Point defects in crystals that contain tantalum and their calculated maximum shift of a host atom and defect formation energy

For 12 point defects in crystals that contain tantalum we calculated the maximum shift of a host atom and defect formation energy with SevenNet-l3i5, using SevenNet 0.13.0, and the results are collected in the table below.

| crystal | crystal structure | defect | max. shift of a host atom (Å) | defect formation energy (eV) |
|---|---|---|---|---|
| Ta2WMoN4 | P3m1 | Ta-on-Mo antisite, cell of 32 atoms | 0.08 | -1.683 |
| TaMo3 | R-3m | Ta-on-Mo antisite, cell of 32 atoms | 0.03 | -0.432 |
| TaNbC2 | R-3m | Nb-on-Ta antisite, cell of 28 atoms | 0.02 | 0.193 |
| TaCu3Se4 | P-43m | Cu vacancy, cell of 31 atoms | 0.04 | 0.537 |
| TaNO | P2_1/c | O interstitial, cell of 25 atoms | 0.33 | 1.477 |
| TaW2 | Fmmm | W vacancy, −1.2% biaxial strain in the (001) plane, cell of 35 atoms | 0.09 | 2.770 |
| TaNbN2 | Imm2 | Ta vacancy, cell of 31 atoms | 0.13 | 3.456 |
| Hf5TaCN5 | P3m1 | N vacancy (site 3 of 5), cell of 35 atoms | 0.12 | 3.472 |
| TaSiC2 | P3m1 | Ta interstitial, cell of 37 atoms | 0.31 | 3.587 |
| YTaO4 | P2/c | Y-on-Ta antisite, cell of 24 atoms | 0.35 | 4.202 |
| TaC | NiAs type | C interstitial, cell of 37 atoms | 0.13 | 4.300 |
| Ba2LaTaO6 | R-3 | Ba vacancy, cell of 29 atoms | 0.23 | 7.416 |

On the whole, crystals with a higher defect formation energy also tend to have a larger maximum shift of a host atom, although the trend is not without exceptions. The C interstitial in TaC and the O interstitial in TaNO run against this tendency. Although the defect formation energy of the C interstitial in TaC is higher, 4.300 eV as against 1.477 eV, its maximum shift of a host atom (0.13 Å) is smaller than that of the O interstitial in TaNO (0.33 Å). The defects are neutral, and their energies are for atoms exchanged with the pure elements.